# Density of states near the Fermi level and net spin moment per atom of crystals of three elements, calculated values

The table below gives the density of states near the Fermi level and net spin moment per atom of 6 crystals of three elements, all calculated with LDA in GPAW. The crystal structures had been relaxed with r2SCAN before these calculations.

| crystal | DOS within 0.2 eV of the Fermi level (states/eV per atom) | net moment per atom (μB) |
|---|---|---|
| CrCo2Ge (Heusler) | 0.723 | 1.000 |
| ZrCoF6 (Fm-3m) | 0.900 | 0.375 |
| Tl2MoCl6 (Fm-3m) | 0.611 | 0.222 |
| TiAlAg2 (P4/mmm) | 0.952 | 0.000 |
| Cr3NiBi4 (P-3m1) | 0.561 | 1.292 |
| TiNbO4 (I-4m2) | 0.743 | 0.088 |

The density of states near the Fermi level ranges from 0.561 states/eV per atom for Cr3NiBi4 to 0.952 states/eV per atom for TiAlAg2. There is a tendency for the net spin moment per atom to be smaller in crystals whose density of states near the Fermi level is higher. An exception is CrCo2Ge: its density of states near the Fermi level is higher than that of Tl2MoCl6 (0.723 states/eV per atom against 0.611 states/eV per atom), yet its net spin moment per atom is larger (1.000 μB against 0.222 μB).